Films with (010) faces: band gap and ionisation energy

We calculated the band gap and ionisation energy of 7 films with (010) faces with PBEsol, using VASP. The results are summarized in the table.

```
crystal           crystal structure    film  band gap (eV)  ionisation energy (eV)
Ge2SnSe3(010)                    Cm   6.0 Å            0.6                   4.649
GaAuO3(010)                      Cc  12.5 Å            1.4                   6.342
GeSnTe2(010)                     Cm   6.5 Å            0.3                   4.513
In3SbAsP(010)                    Cm   8.7 Å            1.0                   4.900
Ga3In2SbAs4(010)                 Cm   8.4 Å            0.9                   4.886
AlGaB2N4(010)                    Cm   4.2 Å            1.5                   5.470
BiSI(010)                      Pnma   6.2 Å            1.4                   5.488
```

The highest ionisation energy in the table belongs to GaAuO3(010), at 6.342 eV, and the lowest to GeSnTe2(010), at 4.513 eV. In most cases, a crystal whose ionisation energy is higher also has a larger band gap. The trend does not hold for GaAuO3(010) and AlGaB2N4(010). Although GaAuO3(010) has a higher ionisation energy (6.342 eV versus 5.470 eV), its band gap is smaller, at 1.4 eV compared with 1.5 eV. The mean ionisation energy is 5.566 eV among the 3 crystals that contain gallium and 4.888 eV among those that do not.